### Computed electronic permittivity and band gap for crystals that contain nitrogen

Calculations with HLE16 in VASP 6.6.1 have now been completed for 9 crystals that contain nitrogen, and the table presents the resulting electronic permittivity and band gap. The geometries were not relaxed in the present calculations. They had been relaxed earlier with r2SCAN. The column for mean atomic mass requires no calculation, since it is determined by the formula.

| crystal | structure | electronic relative permittivity | mean atomic mass (u) | band gap (eV) |
|---|---|---|---|---|
| Ca3Mg3N4 | C2 | 5.549 | 25 | 1.595 |
| CaMg5N4 | C2 | 5.369 | 22 | 1.726 |
| Mg3N2 | R-3c | 5.169 | 20 | 1.779 |
| Ca2MgN2 | Cc | 5.451 | 26 | 1.890 |
| Ca3N2 | R-3c | 5.372 | 30 | 1.962 |
| Al2Ga3InN6 | P-4m2 | 4.961 | 38 | 2.206 |
| YAl2Ga3N6 | P-4m2 | 5.005 | 36 | 2.544 |
| ScAl2Ga3N6 | P-4m2 | 4.961 | 33 | 3.115 |
| SiC2N4 | Pn-3m | 2.329 | 15 | 4.826 |

The electronic permittivity ranges from 2.329 for SiC2N4 to 5.549 for Ca3Mg3N4. A larger band gap is, for the most part, accompanied by a lower electronic permittivity. One departure from the trend concerns Ca2MgN2 and CaMg5N4. With a band gap of 1.890 eV, Ca2MgN2 lies above CaMg5N4 at 1.726 eV, but its electronic permittivity, 5.451, is higher than that of CaMg5N4, 5.369. A similar departure is observed when Ca3N2 is compared with Mg3N2. The band gap is larger for Ca3N2 (1.962 eV) than for Mg3N2 (1.779 eV), whereas the electronic permittivity of Ca3N2 (5.372) is higher than that of Mg3N2 (5.169). The 4 crystals that contain calcium have a mean electronic permittivity of 5.435, compared with 4.485 for the others.